## Work function, maximum atomic spin moment and surface energy for a set of films with (110) faces

Listed here are 9 films with (110) faces together with their work function, maximum atomic spin moment and surface energy, each calculated with PBE in Quantum ESPRESSO.

```
crystal       crystal structure    film  work function (eV)  max. spin moment of an atom (μB)  surface energy (J/m²)
Ni3Pd2(110)              I4/mmm   5.7 Å                4.88                              0.89                  1.773
Co(110)                     fcc  13.7 Å                4.42                              1.93                  2.477
Fe3Si(110)                Fm-3m   4.0 Å                4.67                              2.73                  2.168
FeCu3(110)               P4/mmm   3.6 Å                4.58                              2.85                  1.637
FeNi2(110)               I4/mmm   8.9 Å                4.64                              3.02                  2.284
Cr3Se4(110)                C2/m  10.5 Å                4.89                              3.15                  0.545
MnNi(110)             CsCl type  10.3 Å                4.58                              3.62                  1.740
MnInNi2(110)            Heusler   4.3 Å                4.33                              3.62                  1.268
MnNiSb(110)        half-Heusler   6.3 Å                4.45                              3.69                  1.190
```

In most cases, a crystal with a higher surface energy has a smaller maximum atomic spin moment. The tendency does not hold for FeNi2(110) and Ni3Pd2(110). Although the surface energy of FeNi2(110) is higher (2.284 J/m², compared with 1.773 J/m²), its maximum atomic spin moment of 3.02 μB is larger than the 0.89 μB of Ni3Pd2(110). Of the crystals in the table, 3 contain iron. Their mean surface energy is 2.030 J/m², while that of the other crystals is 1.499 J/m².